Calculated quantities: minimum direct gap and ionisation energy. Set: 16 films with (110) faces. Method: r2SCAN. Program: unnamed code.

```
crystal	crystal structure	film	minimum direct gap (eV)	ionisation energy (eV)
LaTaO4(110)	Cmc2_1	7.6 Å	4.42	6.0
ZrO2(110)	P2_1/c	3.6 Å	4.29	6.7
ZrTiO4(110)	C2/m	7.4 Å	3.81	7.4
BN(110)	zinc blende	7.6 Å	3.72	6.8
TiO2(110)	C2/m	7.2 Å	3.36	7.6
SiS2(110)	I-42d	13.6 Å	2.87	7.0
Sr2SnO4(110)	Cmce	5.2 Å	2.73	4.6
AgCl(110)	rock salt	3.9 Å	2.30	6.4
GaN(110)	zinc blende	8.1 Å	2.01	5.9
Cd2SeS(110)	I-42d	8.4 Å	1.94	6.1
ZnCdO2(110)	P4/mmm	11.5 Å	1.93	4.6
K2O(110)	antifluorite	11.2 Å	1.51	2.5
SiGe(110)	zinc blende	13.9 Å, H-capped	1.15	4.6
Ga2GeTe(110)	I-42d	12.6 Å	1.02	4.8
AuSbTe(110)	C2/c	8.4 Å	0.77	5.0
GaBi(110)	zinc blende	9.0 Å	0.38	4.2
```

The data show a tendency for a larger minimum direct gap to go with a higher ionisation energy. Compare LaTaO4(110) (minimum direct gap 4.42 eV, ionisation energy 6.0 eV) with SiS2(110) (minimum direct gap 2.87 eV, ionisation energy 7.0 eV). Here the crystal with the larger minimum direct gap has the lower ionisation energy. The comparison of ZrO2(110) with TiO2(110) gives a further deviation. Although the minimum direct gap of ZrO2(110) is larger (4.29 eV against 3.36 eV), the ionisation energy of ZrO2(110) is lower (6.7 eV against 7.6 eV). The largest value of minimum direct gap is found for LaTaO4(110), the smallest for GaBi(110). The two values are 4.42 eV and 0.38 eV. Splitting the table into the 3 crystals that contain gallium and the remainder gives mean minimum direct gaps of 1.14 eV and 2.68 eV, respectively.